I ran PET-OMat-S calculations in UPET for 18 crystals of space group Imm2 that contain sulfur, and the table collects their volume per atom and density. The mean atomic mass needs no calculation and follows directly from each formula.

```
crystal,volume per atom (Å³),density (g/cm³),mean atomic mass (u)
Cd2HgSeS2,27.627,5.695,95
Hg5TeSe3S,31.202,7.448,140
Mg2Pb3SeS4,24.235,6.012,88
Zn3Cd2TeS4,24.202,4.644,68
Cd3SeS2,27.343,4.862,80
Al2Se2S,25.209,3.214,49
PtReTe2S2,24.387,7.951,117
In2Se2S,30.201,4.615,84
Cu2GeS3,18.811,4.354,49
MgCd2Sn2S5,21.984,4.886,65
Mg5TeSe3S,27.510,3.127,52
CdHg2S3,26.689,6.323,102
Mg4CdSe4S,26.752,3.461,56
Ga2Se2S,25.375,4.312,66
MgCd2Te2S,31.695,4.684,89
ZnCd2Se2S,26.347,5.044,80
Zn3Pb2SeS4,26.139,5.195,82
MgPb2SeS2,25.190,6.392,97
```

Where the density is higher, the mean atomic mass is usually higher too. One case against the trend: for MgCd2Sn2S5 the density is 4.886 g/cm³ and the mean atomic mass is 65 u, for In2Se2S the density is 4.615 g/cm³ and the mean atomic mass is 84 u. The higher density here comes with the lower mean atomic mass. I would have expected In2Se2S to be denser than MgCd2Sn2S5, given its heavier atoms. Its volume per atom is larger, though (30.201 Å³ against 21.984 Å³), and with density equal to mean atomic mass over volume per atom, that explains the result.